Here the volume per atom and band gap of 9 crystals of space group I4mm that contain antimony are shown. Each value was calculated in SIESTA 5.4.2, with LDA as the method.

```
crystal     volume per atom (Å³)  band gap (eV)
Ba4BiSb                     40.2            0.0
Sr4BiSb                     35.4            0.0
KCo2SbAs                    19.6            0.0
Ca4SbPO                     22.4            1.0
K4Mg4SbAs3                  26.5            1.2
K4Mg4Sb3As                  28.8            1.2
BiSb3Br4O4                  19.1            1.4
Bi3SbBr4O4                  19.6            1.5
TaSbO5                      18.3            1.6
```

It can be seen that volume per atom and band gap mostly run in opposite directions: the crystals with a larger volume per atom usually have a smaller band gap. Not all crystals follow the trend, as K4Mg4Sb3As and KCo2SbAs show. The volume per atom is larger for K4Mg4Sb3As (28.8 Å³ versus 19.6 Å³), but the band gap of K4Mg4Sb3As, 1.2 eV, is larger than that of KCo2SbAs, 0.0 eV. When the mean band gap is taken separately, 1.4 eV is obtained for the 4 crystals that contain oxygen and 0.5 eV for the others.